Calculated density of states near the Fermi level and density of crystals of space group R-3m that contain tin

This page collects calculated density of states near the Fermi level and density for 9 crystals of space group R-3m that contain tin. The calculations were carried out in the unnamed code at the r2SCAN level.

\begin{tabular}{lrr}
\hline
crystal & DOS within 0.2 eV of the Fermi level (states/eV per atom) & density (g/cm³) \\
\hline
Ni3Au3Sn2 & 0.4 & 12.852 \\
Ni3Sn2Te2 & 0.6 & 8.208 \\
AgSnBi & 0.3 & 8.193 \\
MgSn2Bi2 & 0.3 & 7.494 \\
MgSn2Sb2 & 0.2 & 5.897 \\
MgSn2As2 & 0.2 & 5.662 \\
Ge2Sn3 & 0.1 & 5.467 \\
MgSn2P2 & 0.3 & 4.809 \\
Li5Sn2 & 0.2 & 3.577 \\
\hline
\end{tabular}

The density of Ni3Au3Sn2, 12.852 g/cm³, is the highest value in the table. At the other end, 3.577 g/cm³ is obtained for Li5Sn2. In general, the density is higher where the density of states near the Fermi level is higher. MgSn2P2 and MgSn2Sb2 go against this. Although the density of states near the Fermi level of MgSn2P2 (0.3 states/eV per atom) is higher than that of MgSn2Sb2 (0.2 states/eV per atom), a lower density is obtained for MgSn2P2: 4.809 g/cm³ against 5.897 g/cm³. The density increases at every step down the group in the series MgSn2P2 4.809 g/cm³, MgSn2As2 5.662 g/cm³, MgSn2Sb2 5.897 g/cm³, MgSn2Bi2 7.494 g/cm³.